For 15 point defects in crystals that contain platinum, the table gives the density of states near the Fermi level and maximum atomic spin moment obtained from PBE calculations in VASP 6.6.1.

```
crystal	crystal structure	defect	DOS within 0.4 eV of the Fermi level (states/eV per atom)	max. spin moment of an atom (μB)
MnPt3	Cu3Au type	Cu-doped, cell of 32 atoms	0.86	3.765
MnPt	P4/mmm	Pt-on-Mn antisite, cell of 32 atoms	0.55	3.662
VPt3	Cu3Au type	Fe-doped, cell of 32 atoms	1.10	3.277
FeNiPdPt	Pmmm	25% Ge	0.96	3.182
Fe3CoNi3Pt5	P2/m	Pt-on-Ni antisite (next to 1 Co, 4 Fe and 7 Pt), cell of 24 atoms	0.88	3.124
FeHgPt2	P4/mmm	Fe vacancy, cell of 31 atoms	0.65	3.102
FeCoNiPt	P4/mmm	Co vacancy, cell of 31 atoms	0.89	2.960
Fe2CoNi3Pt2	C2/m	12.5% Zn	0.89	2.940
Fe4PdPt3	Cmmm	16.7% Ni	0.76	2.905
Fe6NiPt	P4/mmm	Fe vacancy (next to 8 Fe), cell of 31 atoms	1.00	2.882
Fe6Co6NiPt	P4mm	16.7% Ru	0.97	2.757
PtRu11	Pmm2	4.55% Fe	0.95	2.144
AlCo3Pt2	P2/m	25% Zn	1.14	1.497
Ni7Pt	Fm-3m	3.57% Au	1.54	0.763
Ni3Pt	Cu3Au type	Pd-doped, cell of 32 atoms	1.53	0.701
```

The largest maximum atomic spin moment in the table belongs to Cu-doped MnPt3 (3.765 μB), the smallest to Pd-doped Ni3Pt (0.701 μB). Where the density of states near the Fermi level is higher, the maximum atomic spin moment is usually smaller. Compare Fe-doped VPt3 and Fe4PdPt3 with 16.7% Ni. Although the density of states near the Fermi level of Fe-doped VPt3 is higher (1.10 states/eV per atom against 0.76 states/eV per atom), its maximum atomic spin moment (3.277 μB) is larger than the 2.905 μB of Fe4PdPt3 with 16.7% Ni.